### Films with (110) faces compared by electron affinity, ionisation energy and minimum direct gap

The table below lists the electron affinity, ionisation energy and minimum direct gap of 11 films with (110) faces, calculated with LDA in Quantum ESPRESSO. Each crystal structure had first been relaxed with PBEsol, and these calculations build on that.

```json
[
  {"crystal": "Ti3Sn3Se2S10(110)", "crystal structure": "–", "film": "8 Å, Se at the surface", "electron affinity (eV)": 5.76, "ionisation energy (eV)": 6.267, "minimum direct gap (eV)": 0.508},
  {"crystal": "ScN(110)", "crystal structure": "rock salt", "film": "9.5 Å", "electron affinity (eV)": 3.36, "ionisation energy (eV)": 3.673, "minimum direct gap (eV)": 0.685},
  {"crystal": "Si(110)", "crystal structure": "diamond", "film": "15.4 Å, H-capped", "electron affinity (eV)": 4.00, "ionisation energy (eV)": 4.763, "minimum direct gap (eV)": 0.765},
  {"crystal": "InP(110)", "crystal structure": "zinc blende", "film": "16.6 Å", "electron affinity (eV)": 4.49, "ionisation energy (eV)": 5.329, "minimum direct gap (eV)": 0.842},
  {"crystal": "ScAlN2(110)", "crystal structure": "P4/mmm", "film": "4.3 Å", "electron affinity (eV)": 2.74, "ionisation energy (eV)": 3.811, "minimum direct gap (eV)": 1.067},
  {"crystal": "CuCl(110)", "crystal structure": "zinc blende", "film": "9.4 Å", "electron affinity (eV)": 4.46, "ionisation energy (eV)": 5.551, "minimum direct gap (eV)": 1.086},
  {"crystal": "TiO2(110)", "crystal structure": "rutile", "film": "9.7 Å", "electron affinity (eV)": 6.36, "ionisation energy (eV)": 7.748, "minimum direct gap (eV)": 1.387},
  {"crystal": "Zn5Se2S3(110)", "crystal structure": "–", "film": "10 Å, Se at the surface", "electron affinity (eV)": 3.89, "ionisation energy (eV)": 5.872, "minimum direct gap (eV)": 1.980},
  {"crystal": "NaHO(110)", "crystal structure": "P2_1/m", "film": "9.4 Å", "electron affinity (eV)": 1.70, "ionisation energy (eV)": 4.527, "minimum direct gap (eV)": 2.866},
  {"crystal": "SiGeO4(110)", "crystal structure": "I4_1md", "film": "4.3 Å", "electron affinity (eV)": 5.85, "ionisation energy (eV)": 8.969, "minimum direct gap (eV)": 3.132},
  {"crystal": "LiI(110)", "crystal structure": "rock salt", "film": "6.3 Å", "electron affinity (eV)": 2.57, "ionisation energy (eV)": 5.664, "minimum direct gap (eV)": 3.135}
]
```

The electron affinity mostly rises along with the ionisation energy. Zn5Se2S3(110) does not fit this tendency. Its ionisation energy is higher than that of InP(110) (5.872 eV against 5.329 eV), yet its electron affinity is smaller (3.89 eV against 4.49 eV).